Longitudinal speed of sound and volume per atom across crystals of space group P1 that contain nitrogen

Computed with SevenNet-0 (SevenNet): longitudinal speed of sound and volume per atom for 15 crystals of space group P1 that contain nitrogen.

```
crystal	longitudinal speed of sound (km/s)	volume per atom (Å³)
Si3GeN4O2	8.298	12.642
ZrSi2GeN4O2	6.455	13.961
Mg4SiGeSn2N8	7.213	12.879
TiSi2GeN4O2	7.418	13.556
MgSiGeSnN4	6.011	12.972
Al10GaInP6N6	6.621	15.483
Li2SeC2SN2	3.143	22.770
Al3GaIn2N6	7.429	12.352
MgSi2Ge2Sn3N8	5.343	13.405
SiGe3N4O2	6.364	13.717
Al3GaIn2P2N4	5.780	15.272
Y2Al2GaInN6	6.583	13.870
AlGa3In2N6	6.693	12.780
Mg3Si2Ge2SnN8	7.116	12.232
Mg4Si2GeSnN8	7.985	11.968
```

A larger volume per atom usually goes with a lower longitudinal speed of sound. Al10GaInP6N6 breaks the pattern relative to MgSi2Ge2Sn3N8, with a larger volume per atom (15.483 Å³ vs 13.405 Å³) but a higher longitudinal speed of sound (6.621 km/s vs 5.343 km/s). The largest volume per atom belongs to Li2SeC2SN2 (22.770 Å³) and the smallest to Mg4Si2GeSnN8 (11.968 Å³).